Table of density of states near the Fermi level, mean nearest-neighbour distance and work function for films with (110) faces

This table holds the density of states near the Fermi level, mean nearest-neighbour distance and work function that I calculated for 11 films with (110) faces. The calculations were done with r2SCAN in the unnamed plane-wave code.

```
crystal,crystal structure,film,DOS within 0.2 eV of the Fermi level (states/eV per atom),mean nearest-neighbour distance (Å),work function (eV)
NbO(110),Pm-3m,7.9 Å,0.65,2.062,3.233
FeSi(110),CsCl type,13.5 Å,0.28,2.328,4.969
IrRuSi2(110),P4/mmm,10.5 Å,0.32,2.457,4.805
Al2NiRu(110),P4/mmm,4.2 Å,0.74,2.458,4.834
LaInCu2(110),–,"7 Å, In at the surface",0.62,2.742,3.216
Ti10Ta5Bi3As2(110),–,"12 Å, As at the surface",0.78,2.790,4.140
Nb8In(110),I4/mmm,13.9 Å,1.08,2.799,4.513
Ta8Au(110),I4/mmm,13.6 Å,0.95,2.815,4.792
Th3LaZn2(110),Fmm2,9.7 Å,1.11,2.976,3.231
Sn(110),fcc,5.1 Å,0.66,3.150,4.312
Ra(110),bcc,14.3 Å,1.06,4.509,2.311
```

The density of states near the Fermi level and the mean nearest-neighbour distance tend to rise together: a higher density of states near the Fermi level usually comes with a larger mean nearest-neighbour distance. This does not hold for Nb8In(110) and Sn(110). Although Nb8In(110) has the higher density of states near the Fermi level (1.08 states/eV per atom against 0.66 states/eV per atom), its mean nearest-neighbour distance of 2.799 Å is smaller than that of Sn(110), 3.150 Å. Another exception concerns NbO(110) and IrRuSi2(110): NbO(110) has the higher density of states near the Fermi level (0.65 states/eV per atom against 0.32 states/eV per atom), yet its mean nearest-neighbour distance is smaller than that of IrRuSi2(110) (2.062 Å against 2.457 Å). With densities of states near the Fermi level of 1.08 states/eV per atom and 1.06 states/eV per atom, Nb8In(110) and Ra(110) are nearly alike in this respect, but not in mean nearest-neighbour distance, which is 2.799 Å and 4.509 Å. I find the highest density of states near the Fermi level for Th3LaZn2(110) (1.11 states/eV per atom) and the lowest for FeSi(110) (0.28 states/eV per atom).